# Results for crystals that contain tin: formation energy, effective electron mass, minimum direct gap and volume per atom

The following table holds 6 crystals that contain tin together with their formation energy, effective electron mass, minimum direct gap and volume per atom, all calculated by me with LDA in GPAW 26.7.0.

| crystal | formation energy (eV/atom) | electron mass (mₑ) | minimum direct gap (eV) | volume per atom (Å³) |
|---|---|---|---|---|
| BaSnS2 (R-3m) | -1.3115 | 0.26 | 1.2 | 27.25 |
| K2SnCl6 (Fm-3m) | -1.6725 | 0.36 | 2.1 | 24.75 |
| HfNiSn (half-Heusler) | -0.7331 | 0.50 | 1.1 | 17.78 |
| GeSn2N4 (P2_1/m) | -0.0627 | 0.15 | 0.8 | 14.73 |
| Sr2TiSnO6 (P4mm) | -3.0506 | 2.89 | 3.3 | 12.25 |
| Si7SnC8 (F-43m) | -0.0682 | 0.37 | 1.4 | 10.80 |

In most cases, the crystal with the higher formation energy has the smaller minimum direct gap. The tendency does not hold for Si7SnC8 and BaSnS2: although the formation energy of Si7SnC8 (-0.0682 eV/atom) is higher than that of BaSnS2 (-1.3115 eV/atom), the minimum direct gap of Si7SnC8 (1.4 eV) is larger than that of BaSnS2 (1.2 eV). Among these crystals, the formation energy of GeSn2N4 is highest, at -0.0627 eV/atom, while that of Sr2TiSnO6 is lowest, at -3.0506 eV/atom.